The table covers 14 point defects in crystals that contain tantalum. Each row gives the substitution energy and density of states near the Fermi level as calculated with PBE in GPAW.

| crystal | crystal structure | defect | substitution energy (eV) | DOS within 0.4 eV of the Fermi level (states/eV per atom) |
|---|---|---|---|---|
| TiTaNbSi6 | P2 | Ge-doped, cell of 36 atoms | 0.4 | 0.288 |
| TaSiC2 | P6_3mc | Cr-doped, cell of 32 atoms | 0.6 | 0.355 |
| TaS2 | – | I-doped, sheet, cell of 36 atoms | 0.2 | 0.532 |
| Ta2Ag2Te3S3 | Amm2 | Pb-doped, cell of 30 atoms | 0.5 | 0.244 |
| Ta2NbSi6 | C222 | Hf-doped, cell of 36 atoms | 0.2 | 0.307 |
| TaNbC | P3m1 | Mo-doped, cell of 27 atoms | 0.7 | 0.386 |
| TaCuS2 | P6_3mc | Hf-doped, cell of 32 atoms | −1.1 | 0.096 |
| TaCo2 | cubic Laves | Nb-doped, cell of 24 atoms | 0.2 | 1.456 |
| Ta2Si | antifluorite | B-doped, cell of 24 atoms | 0.0 | 0.622 |
| TiTaAl8 | P2/m | B-doped, cell of 40 atoms | 1.5 | 0.530 |
| Ta6AlSiC4 | P-6m2 | As-doped, cell of 48 atoms | 0.3 | 0.348 |
| TaNbCN | R3m | Zr-doped, cell of 28 atoms | −1.2 | 0.317 |
| Ta | bcc | Zr-doped, cell of 32 atoms | 0.5 | 1.320 |
| TaNbP2 | P-6m2 | Hf-doped, cell of 36 atoms | −0.2 | 0.300 |

Sorting by density of states near the Fermi level does not put the substitution energy in any recognizable order. The defect energies are for neutral defects, with atoms exchanged against the pure elements.